Values of band gap, mean nearest-neighbour distance and formation energy in a set of crystals of space group Amm2

All entries in the table come from AM05 calculations in SIESTA 5.4.2 and give the band gap, mean nearest-neighbour distance and formation energy of 15 crystals of space group Amm2.

| crystal | band gap (eV) | mean nearest-neighbour distance (Å) | formation energy (eV/atom) |
|---|---|---|---|
| KLaHf2O6 | 3.39 | 2.190 | -3.337 |
| Sr2NbBiO6 | 3.28 | 2.039 | -2.425 |
| BaSrZr2O6 | 3.12 | 2.211 | -3.405 |
| KLaZr2O6 | 3.05 | 2.193 | -3.257 |
| NbSn2BiO6 | 2.15 | 2.055 | -1.632 |
| KLaTi2O6 | 1.89 | 2.075 | -3.151 |
| BaSrTi2O6 | 1.79 | 2.080 | -3.292 |
| Ga4AsP3 | 1.31 | 2.381 | -0.381 |
| Al4AsP3 | 1.26 | 2.390 | -0.499 |
| ZnCd3Te4 | 0.84 | 2.726 | -0.277 |
| ZnCd3Se4 | 0.76 | 2.541 | -0.531 |
| Ni2Pt4Si3 | 0.00 | 2.386 | -0.636 |
| TiAlBi2O6 | 0.00 | 2.005 | -2.080 |
| ZrHf3N2 | 0.00 | 2.218 | -1.460 |
| Zn2Pb6Te5Se3 | 0.00 | 2.946 | -0.345 |

In most cases, the higher the formation energy, the larger the mean nearest-neighbour distance. TiAlBi2O6 runs against this trend: its formation energy is higher than that of BaSrZr2O6 (-2.080 eV/atom against -3.405 eV/atom), yet its mean nearest-neighbour distance is smaller (2.005 Å against 2.211 Å).